# Data for point defects in crystals that contain aluminium: density of states near the Fermi level and change in volume per atom

Below are 16 point defects in crystals that contain aluminium with their density of states near the Fermi level and change in volume per atom. All values are calculated, with r2SCAN in VASP 6.6.1.

```
crystal      crystal structure                      defect  DOS within 0.4 eV of the Fermi level (states/eV per atom)  change in volume (%)
AlInAs2                  P-3m1                      25% Sn                                                       0.29                 7.696
Al2In2PN3                 Pmm2                    8.33% Ge                                                       0.11                 4.728
Al2Ni                CdI2 type                    12.5% Cd                                                       0.42                 4.008
AlCo                 CsCl type  Pb-doped, cell of 32 atoms                                                       0.56                 3.135
AlFe3               Cu3Au type                    8.33% Pd                                                       0.49                 2.545
Cr2AlB2                   Cmmm                       25% V                                                       0.66                 2.246
Li8AlGa3Rh4              P-43m  Cd-doped, cell of 32 atoms                                                       0.31                 2.032
AlNi                      P3m1                    8.33% Fe                                                       0.55                 0.762
Al4Cu                   I4/mmm                       5% Ge                                                       0.31                 0.662
Hf2Ti2AlN3            P6_3/mmc                      25% Zr                                                       0.27                 0.620
Al4Cu15                 P4/mmm                    6.67% Li                                                       0.29                 0.594
Zr2Al4C5                  R-3m  Sc-doped, cell of 33 atoms                                                       0.16                -0.108
Al10CoMo                   R-3                     2.5% Zn                                                       0.42                -0.183
Ti2AlW2C3                 P3m1                    16.7% Ge                                                       0.30                -0.293
LuAl3                 P6_3/mmc  Zn-doped, cell of 24 atoms                                                       0.34                -0.322
TiNbAlC                  P-3m1                       25% N                                                       0.34                -1.158
```

I see no clear relation between the density of states near the Fermi level and the change in volume per atom in this table. The change in volume per atom of AlInAs2 with 25% Sn, 7.696 %, is the largest in the table, and that of TiNbAlC with 25% N, -1.158 %, is the smallest.